### Elastic constant C33 and shear modulus of crystals that contain mercury

Listed are 13 crystals that contain mercury with their elastic constant C33 and shear modulus, all computed at the LDA level in CP2K 2026.2.

| crystal | structure | C33 (GPa) | shear modulus (GPa) |
|---|---|---|---|
| CdHgI4 | P-4m2 | 18.51 | 6.7 |
| Cs2HgSnTe4 | I-42m | 48.79 | 9.5 |
| CdHgTeS | P3m1 | 86.58 | 14.4 |
| Hg5Se2S3 | I-4m2 | 71.31 | 15.3 |
| Cd2HgSeS2 | P3m1 | 93.85 | 16.5 |
| Mg2HgSeS2 | P3m1 | 79.66 | 16.6 |
| CdHgS2 | P-4m2 | 76.03 | 16.9 |
| Cd2HgS3 | P3m1 | 98.71 | 17.5 |
| Al2HgTe4 | P-42m | 50.69 | 18.2 |
| HgZnTe2 | P6_3mc | 89.68 | 18.7 |
| Zn2Hg2SeS3 | P3m1 | 134.00 | 22.2 |
| Hg2SeS | R-3m | 113.21 | 26.0 |
| NiCu2Hg | P4/mmm | 225.00 | 61.0 |

The shear modulus is highest for NiCu2Hg and lowest for CdHgI4, at 61.0 GPa and 6.7 GPa. Where the elastic constant C33 is higher, the shear modulus is mostly higher as well. CdHgTeS is an exception: its elastic constant C33 is higher than that of Al2HgTe4 (86.58 GPa against 50.69 GPa), yet its shear modulus is lower (14.4 GPa against 18.2 GPa). Another exception concerns Cd2HgSeS2, whose elastic constant C33 of 93.85 GPa is higher than the 76.03 GPa of CdHgS2, but whose shear modulus of 16.5 GPa is lower than the 16.9 GPa of CdHgS2.